Tabulated band gap and mean nearest-neighbour distance for crystals that contain magnesium

The table that follows gives calculated values of band gap and mean nearest-neighbour distance for 10 crystals that contain magnesium. All calculations were run in CP2K with PBE.

| crystal | structure | band gap (eV) | mean nearest-neighbour distance (Å) |
|---|---|---|---|
| MgSi2 | R-3m | 0.0 | 2.5569 |
| LaYMgOs | F-43m | 0.0 | 3.1558 |
| MgRh | CsCl type | 0.0 | 2.7069 |
| MgZn5O6 | C2 | 1.0 | 2.0051 |
| MgZn2O3 | Cc | 1.3 | 2.0058 |
| SrMgFeH6 | F-43m | 1.6 | 1.7958 |
| Mg2TiGeO6 | R3 | 3.1 | 1.9254 |
| CaMgC2O6 | R-3 | 5.0 | 1.4962 |
| MgH4Cl2O2 | C2/m | 5.2 | 1.3854 |
| Ca2MgF6 | P-3m1 | 6.3 | 2.2557 |

No crystal in the table exceeds LaYMgOs in mean nearest-neighbour distance (3.1558 Å), and none falls below MgH4Cl2O2 (1.3854 Å). Crystals with a larger band gap tend to have a smaller mean nearest-neighbour distance. A comparison of Ca2MgF6 with SrMgFeH6 runs the other way. With 6.3 eV against 1.6 eV, the band gap of Ca2MgF6 is larger, while its mean nearest-neighbour distance, 2.2557 Å against 1.7958 Å, is larger.

It should be kept in mind that calculations like these cannot tell whether all of the crystals can be made. Several exist only on paper.